## Mean nearest-neighbour distances of crystals of space group I4/mmm

For 6 crystals of space group I4/mmm the calculated mean nearest-neighbour distances are given below. The calculations used r2SCAN and were run in VASP. The mean atomic mass is not a calculated result. It follows directly from the formula.

```
crystal       mean atomic mass (u)  mean nearest-neighbour distance (Å)
Zn2Pd3                        90.0                                2.586
KNaLa2Sn4O12                  50.3                                2.179
Sc3InN4                       38.2                                2.248
Ba2CaN2                       68.6                                2.458
HfNi2Si2                      70.4                                2.370
ZrCd3                        107.1                                3.032
```

- The largest mean nearest-neighbour distance in the table belongs to ZrCd3 (3.032 Å), the smallest to KNaLa2Sn4O12 (2.179 Å).
- In most pairs of crystals, the one with the higher mean atomic mass also has the larger mean nearest-neighbour distance.
- For KNaLa2Sn4O12 and Sc3InN4 the order is different: KNaLa2Sn4O12 has the higher mean atomic mass (50.3 u versus 38.2 u), while its mean nearest-neighbour distance (2.179 Å) is smaller than that of Sc3InN4 (2.248 Å).